On the minimum direct gaps of crystals that contain lead

For 11 crystals that contain lead, the minimum direct gaps were calculated with LDA, using CP2K 2026.2. The results are collected in the following table. The atomic positions and cells had been relaxed with PBEsol before the present calculations were made. The mean atomic mass was derived from the formula of each crystal rather than from the calculations.

| crystal | structure | mean atomic mass (u) | minimum direct gap (eV) |
|---|---|---|---|
| Hg6Pb2Te6SeS | R3m | 155.9 | 0.7 |
| Pb2TeSe | Pmc2_1 | 155.2 | 0.3 |
| Pb5TeSe4 | R-3m | 147.9 | 0.3 |
| Pb5TeSeS3 | R3m | 133.9 | 0.3 |
| Mg2Zn3PbTe6 | P3m1 | 101.5 | 1.1 |
| Zn3Pb2SeS4 | R3m | 81.8 | 0.9 |
| TiSnPb2O6 | P2_1/c | 67.7 | 1.5 |
| ZrTi2Pb3O9 | Pm | 63.5 | 2.2 |
| PbTiO3 | P4mm | 60.6 | 2.2 |
| Ti2SnPbO6 | P4/mmm | 51.8 | 1.0 |
| PbH2O2 | Cm | 48.2 | 2.4 |

In most cases, a crystal with a higher mean atomic mass than another had a smaller minimum direct gap. This did not hold for Hg6Pb2Te6SeS and Pb5TeSe4. The mean atomic mass of Hg6Pb2Te6SeS was higher (155.9 u against 147.9 u), while its minimum direct gap was larger (0.7 eV against 0.3 eV). For the 5 crystals that contain oxygen, the mean minimum direct gap was 1.9 eV. For the rest of the table it was 0.6 eV.